### Exercise: band gap and formation energy for a set of crystals of space group R3

We calculated the band gap and formation energy for 16 crystals of space group R3 with PBE in VASP. The results are given in the table.

| crystal | band gap (eV) | formation energy (eV/atom) |
|---|---|---|
| Y2AlInO6 | 3.394 | -2.852 |
| Mg5ZnS6 | 3.086 | -1.317 |
| LuAlBi2O6 | 2.891 | -2.144 |
| Nb2PbO6 | 2.749 | -2.426 |
| NaLiZrMoO6 | 2.501 | -2.434 |
| ZrTiNi2O6 | 1.146 | -2.158 |
| AlFe2BiO6 | 0.537 | -1.595 |
| Co6PdPtSi8 | 0.000 | -0.502 |
| Fe8Si6GeSn | 0.000 | -0.297 |
| Pt3TeO6 | 0.000 | -0.227 |
| Ir4Si3Ge | 0.000 | -0.457 |
| Y3TiO6 | 0.000 | -3.326 |
| Co3WSi3Ge | 0.000 | -0.278 |
| Nb2Ag2Se3O3 | 0.000 | -1.066 |
| CoIrW3Mo3 | 0.000 | 0.025 |
| FeCo3Si3Ge | 0.000 | -0.456 |

The formation energy was highest for CoIrW3Mo3 and lowest for Y3TiO6, with values of 0.025 eV/atom and -3.326 eV/atom. The table showed a tendency for the formation energy to be lower in crystals whose band gap was larger. One exception was Mg5ZnS6. Its band gap of 3.086 eV was larger than the 0.000 eV of Y3TiO6, but its formation energy of -1.317 eV/atom was higher than the -3.326 eV/atom of Y3TiO6.

As is usual for PBE, the calculated band gaps were likely smaller than measured ones.